Calculated band gaps for crystals of three elements

The values in the following table are the band gaps of 17 crystals of three elements. I obtained them from PBE+D3 calculations carried out in GPAW. The structures used here had been relaxed beforehand with PBE, not with the method of the calculations themselves. Unlike the other columns, the mean atomic mass comes from the formula and not from any calculation.

\begin{tabular}{lrr}
\hline
crystal & band gap (eV) & mean atomic mass (u) \\
\hline
Mg5ZnO6 (P31m) & 3.0 & 24 \\
Al2GaN3 (Cm) & 3.2 & 28 \\
Si2SnO6 (C2) & 3.3 & 30 \\
MgSbF5 (P2\_1/c) & 4.2 & 34 \\
Ge2N2O (Cmc2\_1) & 2.6 & 38 \\
Li12Ag3Hg (Pm-3m) & 0.0 & 38 \\
MgZn7S8 (P3m1) & 2.2 & 46 \\
ZnSn2O5 (Cmcm) & 0.7 & 48 \\
AlInP2 (F-43m) & 1.3 & 51 \\
Zn2SeS (Pmc2\_1) & 1.6 & 60 \\
CaMg2Sb2 (P-3m1) & 0.8 & 66 \\
Ag2BrF (Pmmn) & 0.0 & 79 \\
AlGa6Sb7 (Cm) & 0.0 & 93 \\
In4Sb3As (Amm2) & 0.0 & 112 \\
Ba3BiAs (P6\_3/mmc) & 0.0 & 139 \\
ZnHg2Te3 (C2) & 0.7 & 142 \\
AuSbTe2 (R3m) & 0.0 & 143 \\
\hline
\end{tabular}

Taking only the 4 crystals that contain magnesium, I get a mean band gap of 2.6 eV. For the rest the mean is 1.0 eV. On the whole, the mean atomic mass is lower where the band gap is larger. Compare CaMg2Sb2 and Li12Ag3Hg. Although the band gap of CaMg2Sb2 (0.8 eV) is larger than that of Li12Ag3Hg (0.0 eV), the mean atomic mass of CaMg2Sb2 (66 u) is higher than that of Li12Ag3Hg (38 u).